Calculated maximum zone-centre phonon frequency without LO shift and density of crystals that contain nickel

For 13 crystals that contain nickel, maximum zone-centre phonon frequency without LO shift and density were calculated with PBE, using the unnamed code.

<table>
<tr><th>crystal</th><th>structure</th><th>max. phonon at Γ, no LO shift (cm⁻¹)</th><th>density (g/cm³)</th></tr>
<tr><td>In4Ni</td><td>I4/mmm</td><td>135</td><td>7.65</td></tr>
<tr><td>LuNi2Ge2</td><td>I4/mmm</td><td>260</td><td>9.16</td></tr>
<tr><td>NiRu5</td><td>Pmn2_1</td><td>264</td><td>11.67</td></tr>
<tr><td>TiNiGe</td><td>half-Heusler</td><td>275</td><td>6.55</td></tr>
<tr><td>VNi4Mo</td><td>C2/m</td><td>281</td><td>8.86</td></tr>
<tr><td>LaNi2Si2</td><td>I4/mmm</td><td>324</td><td>6.31</td></tr>
<tr><td>NiPdSiGe</td><td>Pmn2_1</td><td>329</td><td>7.64</td></tr>
<tr><td>TiAl2Ni</td><td>I4/mmm</td><td>341</td><td>4.69</td></tr>
<tr><td>Al3Ga3Ni2Pt2</td><td>Pm</td><td>361</td><td>8.63</td></tr>
<tr><td>MgNi3O4</td><td>Pm-3n</td><td>620</td><td>5.77</td></tr>
<tr><td>NiO</td><td>P4_2/mmc</td><td>643</td><td>6.18</td></tr>
<tr><td>Be12Ni</td><td>I4/mmm</td><td>872</td><td>2.60</td></tr>
<tr><td>Al2NiB6</td><td>R-3m</td><td>932</td><td>3.92</td></tr>
</table>

The maximum zone-centre phonon frequency without LO shift is highest for Al2NiB6, at 932 cm⁻¹, and lowest for In4Ni, at 135 cm⁻¹. Crystals with a higher maximum zone-centre phonon frequency without LO shift mostly have a lower density. An exception: Al3Ga3Ni2Pt2 has a higher maximum zone-centre phonon frequency without LO shift than TiNiGe (361 cm⁻¹ against 275 cm⁻¹), while its density is higher (8.63 g/cm³ against 6.55 g/cm³).

With PBE, volumes usually come out slightly too large, which makes densities slightly too low.